## Band gaps in crystals that contain mercury, calculated values

Below are 20 crystals that contain mercury. The columns give their band gaps. These values come from LDA (VWN) calculations in FLEUR MaX-R8.1. The geometry of each crystal was first relaxed with PBE+D3(BJ). The mean atomic mass does not come from the calculations. The formula fixes it.

<table>
<tr><th>crystal</th><th>structure</th><th>band gap (eV)</th><th>mean atomic mass (u)</th></tr>
<tr><td>HgPbI4</td><td>P3m1</td><td>1.1</td><td>152.6</td></tr>
<tr><td>CdHgBr4</td><td>P-4m2</td><td>1.5</td><td>105.4</td></tr>
<tr><td>CdHgI4</td><td>P-4m2</td><td>1.2</td><td>136.8</td></tr>
<tr><td>HgI2</td><td>P4_2/nmc</td><td>0.9</td><td>151.5</td></tr>
<tr><td>HgBiO2</td><td>P4mm</td><td>0.0</td><td>110.4</td></tr>
<tr><td>ZnHgI4</td><td>P-4m2</td><td>1.3</td><td>128.9</td></tr>
<tr><td>HgPtSb3</td><td>I4mm</td><td>0.0</td><td>152.2</td></tr>
<tr><td>HgIBr</td><td>P-4m2</td><td>0.7</td><td>135.8</td></tr>
<tr><td>HgS</td><td>zinc blende</td><td>0.0</td><td>116.3</td></tr>
<tr><td>Hg3Bi2S2Cl8</td><td>C2/m</td><td>2.8</td><td>91.2</td></tr>
<tr><td>Hg2PCl</td><td>P3m1</td><td>0.0</td><td>116.9</td></tr>
<tr><td>CdHgCl4</td><td>P-4m2</td><td>1.6</td><td>75.8</td></tr>
<tr><td>HgSnS3</td><td>R-3</td><td>0.3</td><td>83.1</td></tr>
<tr><td>HgICl</td><td>P-4m2</td><td>0.6</td><td>121.0</td></tr>
<tr><td>HgS</td><td>NiAs type</td><td>0.0</td><td>116.3</td></tr>
<tr><td>HgTe</td><td>P3_221</td><td>0.4</td><td>164.1</td></tr>
<tr><td>AuHg3</td><td>P6_3/mmc</td><td>0.0</td><td>199.7</td></tr>
<tr><td>CdHgAsCl</td><td>P3m1</td><td>0.0</td><td>105.8</td></tr>
<tr><td>HgS</td><td>rock salt</td><td>0.0</td><td>116.3</td></tr>
<tr><td>Mg2CdHgI8</td><td>Pm</td><td>1.7</td><td>114.7</td></tr>
</table>

The series CdHgCl4 1.6 eV, CdHgBr4 1.5 eV, CdHgI4 1.2 eV replaces one element by the next in its group. Each step lowers the band gap. Knowing the band gap does not help to predict the mean atomic mass for these crystals.